## Ionisation energy and band gap across films that contain oxygen

The table lists ionisation energy and band gap for 6 films that contain oxygen. All values were calculated with RPBE in Quantum ESPRESSO. Geometry: relaxed with PBE before the calculations shown here.

```
crystal,crystal structure,film,ionisation energy (eV),band gap (eV)
Rh2O3(0001),R-3c,9.4 Å,4.86,0.45
ZnO(10-10),wurtzite,11.4 Å,5.67,1.03
Ga2O3(100),C2/m,18.2 Å,6.92,2.20
SiGeO4(001),P2_1/c,7.1 Å,7.03,3.11
ZnWO4(001),P2/c,10.0 Å,7.62,3.30
SiO2(100),rutile,6.4 Å,8.65,4.65
```

The band gap ranges from 0.45 eV for Rh2O3(0001) to 4.65 eV for SiO2(100). Every crystal keeps its place whether we sort by ionisation energy or by band gap.